For 8 aluminium-doped crystals I calculated the change in volume per atom and substitution energy with MACE-MPA-0 in MACE. The results are in the table that follows.

```
crystal	crystal structure	defect	change in volume (%)	substitution energy (eV)
Si3CO8	C2	Al-doped, cell of 48 atoms	0.840	0.87
ZnS	P6_3mc	Al-doped, +1.6% biaxial strain in the (0001) plane, cell of 32 atoms	-0.349	-0.40
TiSi2	Fddd	Al-doped, +1% biaxial strain in the (001) plane, cell of 36 atoms	0.354	0.43
Rh2Bi	antifluorite	Al-doped, cell of 24 atoms	-2.505	-1.62
VCo4Ni3Si4	Pm	Al-doped, cell of 24 atoms	1.738	0.55
In4SbAsP2	R3m	Al-doped, cell of 32 atoms	-1.616	-0.32
W2Mo3Si3	Ibam	Al-doped, cell of 32 atoms	0.479	0.52
SiGe5N8	R-3m	Al-doped, cell of 28 atoms	-0.402	-2.60
```

Of all entries, Al-doped Si3CO8 shows the highest substitution energy (0.87 eV), while Al-doped SiGe5N8 shows the lowest substitution energy (−2.60 eV). I see a tendency for the change in volume per atom to follow the substitution energy: where the substitution energy is higher, the change in volume per atom is mostly larger too. One exception is Al-doped Si3CO8: its substitution energy is higher than that of Al-doped VCo4Ni3Si4 (0.87 eV against 0.55 eV), yet its change in volume per atom is smaller (0.840 % against 1.738 %). The defects are neutral, and their energies are for atoms exchanged with the pure elements.